## Density and mean nearest-neighbour distance for a set of crystals of space group P-6m2

Listed are 11 crystals of space group P-6m2 together with their density and mean nearest-neighbour distance. The values were calculated in VASP with PBE.

| crystal | density (g/cm³) | mean nearest-neighbour distance (Å) |
|---|---|---|
| Mg14AlGa | 2.1 | 3.1075 |
| Li2TiZnO4 | 3.7 | 1.9332 |
| KYCr2O6 | 4.6 | 2.0615 |
| Al5CuRu | 4.7 | 2.6313 |
| TaV3C4 | 7.0 | 2.0205 |
| TaNb2P3 | 8.0 | 2.5434 |
| Co3Cu5 | 8.1 | 2.3201 |
| TaMoB4 | 9.3 | 1.9480 |
| HfNbMoC | 10.1 | 2.3851 |
| ZrHf5N6 | 12.6 | 2.2706 |
| HfTa5N6 | 14.8 | 2.2154 |

Of all entries, the mean nearest-neighbour distance is largest for Mg14AlGa and smallest for Li2TiZnO4, the values being 3.1075 Å and 1.9332 Å respectively. No consistent relation between the density and the mean nearest-neighbour distance can be seen in these data.